Listed below are 15 crystals that contain arsenic. Their effective electron mass and band gap were calculated in GPAW with PBEsol. Crystal structures relaxed with PBE before these calculations.

```
crystal             electron mass (mₑ)  band gap (eV)
Li2BiAsF12 (P-1)                 1.945          2.581
Al3SbAs2O12 (C2)                 0.934          3.108
Bi2AsPO8 (C2)                    0.885          3.203
In2AsPO8 (C2)                    0.667          2.147
Al7InAs3P5 (Cm)                  0.340          1.352
Al4Ga3InAs2P6 (Cm)               0.202          1.236
Ba2NaLiAs2 (P-62m)               0.179          0.629
RbKMg4As2S2 (C222)               0.155          0.893
Al4SbAs2P (Amm2)                 0.142          0.620
Ga6AsP5 (C2)                     0.087          1.314
Ga4AsP3 (Cm)                     0.083          1.132
Al2Ga4Sb2AsP3 (Cm)               0.065          0.376
Ga2AsP (R3m)                     0.056          0.715
Ga7InAs3P5 (Cm)                  0.053          0.747
Al3Ga2Sb2As3 (Cm)                0.047          0.412
```

Mostly, a crystal with a larger effective electron mass also has a larger band gap. For Ba2NaLiAs2 the effective electron mass is larger than for Ga4AsP3 (0.179 mₑ, 0.083 mₑ), but the band gap is smaller (0.629 eV, 1.132 eV). A further exception: although the effective electron mass of Al4SbAs2P (0.142 mₑ) is larger than that of Ga7InAs3P5 (0.053 mₑ), the band gap of Al4SbAs2P (0.620 eV) is smaller than that of Ga7InAs3P5 (0.747 eV). Effective electron mass ranges from 0.047 mₑ for Al3Ga2Sb2As3 to 1.945 mₑ for Li2BiAsF12. Whether each of these crystals can be made is not shown by such calculations, and some are known only on paper.